Crystals of space group R3m compared by mean nearest-neighbour distance and formation energy

With PBE in VASP 6.6.1, we calculate the mean nearest-neighbour distance and formation energy of 12 crystals of space group R3m and list them below.

```
crystal,mean nearest-neighbour distance (Å),formation energy (eV/atom)
MgSiN2,1.7937,-0.828
Ge4Pb7C3,2.5218,0.895
Al3Ga2As5,2.4832,-0.430
CsLiNb2O6,1.9854,-2.406
Tl3S3N,2.3107,0.086
ZrTi2MoN4,2.1591,-1.312
Mg2Zn5O7,1.9967,-1.778
AlIn4Sb2N3,2.3542,-0.084
Zn3Sn2O5,2.0653,-1.169
Ge4Sn7C3,2.4095,0.571
LiCuIBr,2.5535,-0.826
Zn3CdSe4,2.5037,-0.668
```

The mean nearest-neighbour distance is largest for LiCuIBr and smallest for MgSiN2: 2.5535 Å against 1.7937 Å. On the whole, the crystals with the larger mean nearest-neighbour distance also have the higher formation energy. Compare LiCuIBr and Tl3S3N. The mean nearest-neighbour distance of LiCuIBr is larger, 2.5535 Å against 2.3107 Å, but its formation energy is lower: -0.826 eV/atom against 0.086 eV/atom. Likewise, ZrTi2MoN4 has a larger mean nearest-neighbour distance than MgSiN2 (2.1591 Å against 1.7937 Å), and still its formation energy of -1.312 eV/atom is lower than the -0.828 eV/atom we compute for MgSiN2. With a mean nearest-neighbour distance of 2.5218 Å for Ge4Pb7C3 and 2.5037 Å for Zn3CdSe4, the two are close. Their formation energy is not: 0.895 eV/atom and -0.668 eV/atom.